Calculated band gaps of crystals that contain sulfur

The following table gives calculated values for 12 crystals that contain sulfur: the band gaps, obtained with SCAN0 in VASP. The structures used here come from an earlier relaxation with HSE06. The mean atomic mass in the table is fixed by the formula of each crystal, so no calculation is needed for it.

```
crystal    structure  mean atomic mass (u)  band gap (eV)
GaCd2CuS4      I-42m                    61          2.753
Mg2AlAgS4       Ama2                    39          3.495
In2S3           R-3c                    65          2.438
GaCd2AuS4      I-42m                    77          2.228
AlGaAg2S4        I-4                    55          3.649
GaCd2AgS4      I-42m                    66          2.962
Mg2AlAgS4       Aem2                    39          3.751
Mg2AlAgS4        I-4                    39          4.471
Mg2AlAgS4      I-42m                    39          4.571
AlGaTeS2        Pmm2                    58          4.088
ZrSnS4         P-4m2                    56          2.653
Ag2GeS3       Cmc2_1                    64          2.549
```

Of the crystals in the table, Mg2AlAgS4 (I-42m) has the largest band gap (4.571 eV) and GaCd2AuS4 has the smallest band gap (2.228 eV). As a tendency, a higher mean atomic mass goes with a smaller band gap. A few crystals may depart from it. An exception can be seen in AlGaTeS2 and Mg2AlAgS4 (Ama2). With a mean atomic mass of 58 u against 39 u, AlGaTeS2 has the higher mean atomic mass, and still its band gap is larger: 4.088 eV against 3.495 eV for Mg2AlAgS4 (Ama2). Although AlGaAg2S4 and ZrSnS4 are nearly equal in mean atomic mass, 55 u against 56 u, they differ clearly in band gap, 3.649 eV against 2.653 eV.